I ran MACE-MPA-0 calculations in MACE for 13 crystals of space group I4/mmm that contain carbon, and the table gives the resulting maximum zone-centre phonon frequency without LO shift, density and lattice parameter a. The mean atomic mass requires no calculation beyond the formula itself.

| crystal | max. phonon at Γ, no LO shift (cm⁻¹) | density (g/cm³) | a (Å) | mean atomic mass (u) |
|---|---|---|---|---|
| LaC2 | 1669 | 5.3 | 3.964 | 54.31 |
| LuC2 | 1651 | 8.7 | 3.549 | 66.33 |
| GdC2 | 1645 | 6.9 | 3.742 | 60.42 |
| Ga2BC2 | 1403 | 5.2 | 3.275 | 34.86 |
| Pd2BC2 | 1330 | 7.7 | 3.277 | 49.53 |
| Sc2BC2 | 1326 | 3.5 | 3.321 | 24.95 |
| Hf2TaC3 | 654 | 13.2 | 3.240 | 95.66 |
| V2WC3 | 640 | 9.3 | 3.004 | 53.63 |
| Ti2VC3 | 640 | 5.2 | 3.016 | 30.45 |
| HfTi2CN2 | 565 | 8.2 | 3.115 | 52.37 |
| Zr2HfCN2 | 554 | 9.1 | 3.259 | 66.83 |
| HfW2CN2 | 525 | 15.0 | 3.114 | 97.70 |
| Zr3CN2 | 518 | 7.0 | 3.283 | 52.28 |

The maximum zone-centre phonon frequency without LO shift ranges from 518 cm⁻¹ for Zr3CN2 to 1669 cm⁻¹ for LaC2. As a rule, though not without exceptions, a larger lattice parameter a goes together with a higher maximum zone-centre phonon frequency without LO shift in this table. Compare Zr3CN2 with V2WC3. The lattice parameter a is 3.283 Å for Zr3CN2 and 3.004 Å for V2WC3, so it is larger for Zr3CN2, yet the maximum zone-centre phonon frequency without LO shift of Zr3CN2, 518 cm⁻¹, is lower than the 640 cm⁻¹ of V2WC3. Although the lattice parameter a is almost identical for Pd2BC2 (3.277 Å) and Hf2TaC3 (3.240 Å), the maximum zone-centre phonon frequency without LO shift differs markedly: 1330 cm⁻¹ against 654 cm⁻¹. The 4 crystals that contain nitrogen have a mean maximum zone-centre phonon frequency without LO shift of 540 cm⁻¹, against 1218 cm⁻¹ for the others.